This table holds the band gaps that I calculated for 14 crystals that contain indium. The calculations were done with rev-vdW-DF2 in VASP. Before these calculations, I had relaxed the crystal structures with PBE. The mean atomic mass is given by the formula and was not part of the calculations.

```json
[
  {"crystal": "YSc2Al2InN6 (C2)", "mean atomic mass (u)": 36, "band gap (eV)": 1.507},
  {"crystal": "In2Ge2O7 (C2/m)", "mean atomic mass (u)": 44, "band gap (eV)": 1.759},
  {"crystal": "ScGaInN3 (I4mm)", "mean atomic mass (u)": 45, "band gap (eV)": 0.207},
  {"crystal": "ScGa3In2N6 (Cm)", "mean atomic mass (u)": 47, "band gap (eV)": 0.964},
  {"crystal": "YSc2In2N5 (Immm)", "mean atomic mass (u)": 48, "band gap (eV)": 1.001},
  {"crystal": "GaIn3O6 (R-3)", "mean atomic mass (u)": 51, "band gap (eV)": 1.125},
  {"crystal": "GaIn3O6 (R3)", "mean atomic mass (u)": 51, "band gap (eV)": 1.135},
  {"crystal": "ScGaInAs3 (I4mm)", "mean atomic mass (u)": 76, "band gap (eV)": 0.000},
  {"crystal": "LiInTe2 (I-42d)", "mean atomic mass (u)": 94, "band gap (eV)": 1.319},
  {"crystal": "InAs (wurtzite)", "mean atomic mass (u)": 95, "band gap (eV)": 0.000},
  {"crystal": "In2SbP (R-3m)", "mean atomic mass (u)": 96, "band gap (eV)": 0.000},
  {"crystal": "ScGaInSb3 (I4mm)", "mean atomic mass (u)": 99, "band gap (eV)": 0.000},
  {"crystal": "AlGa2In2Sb5 (R3m)", "mean atomic mass (u)": 100, "band gap (eV)": 0.000},
  {"crystal": "In3Au7Sn2Bi3 (P3m1)", "mean atomic mass (u)": 173, "band gap (eV)": 0.000}
]
```

The mean atomic mass hardly separates LiInTe2 from InAs (94 u against 95 u). The band gap, however, does: 1.319 eV for LiInTe2, 0.000 eV for InAs. On the whole, a higher mean atomic mass goes with a smaller band gap in this table. An exception is LiInTe2: its mean atomic mass (94 u) is higher than that of ScGaInN3 (45 u), yet its band gap (1.319 eV) is larger than that of ScGaInN3 (0.207 eV). I record a further deviation for GaIn3O6 (R3) relative to ScGa3In2N6: the mean atomic mass of GaIn3O6 (R3) (51 u) is higher than that of ScGa3In2N6 (47 u), whereas the band gap of GaIn3O6 (R3) (1.135 eV) is larger than that of ScGa3In2N6 (0.964 eV). The mean band gap is 1.340 eV for the 3 crystals that contain oxygen and 0.454 eV for those that do not.